This table holds calculated values, not measured ones: the minimum direct gap, Young's modulus and lattice parameter a of 6 crystals of space group Pmn2_1, obtained with PBE+D3(BJ) in VASP 6.6.1.

\begin{tabular}{lrrr}
\hline
crystal & minimum direct gap (eV) & Young's modulus (GPa) & a (Å) \\
\hline
Sb4Te3Se3 & 0.444 & 31.27 & 4.11 \\
W2TeS3 & 1.165 & 109.19 & 3.24 \\
SnO & 1.883 & 32.42 & 3.35 \\
AlHO2 & 5.967 & 337.94 & 2.84 \\
Sb2S2IBr & 1.742 & 33.03 & 3.99 \\
BiSbS2I2 & 1.652 & 31.86 & 4.10 \\
\hline
\end{tabular}

On the whole, the Young's modulus is lower where the lattice parameter a is larger, though not in every case. Compare Sb2S2IBr with SnO. Although Sb2S2IBr has the larger lattice parameter a, 3.99 Å against 3.35 Å, its Young's modulus of 33.03 GPa is higher than that of SnO, 32.42 GPa. Of all the crystals here, AlHO2 has the highest Young's modulus (337.94 GPa), while Sb4Te3Se3 has the lowest (31.27 GPa).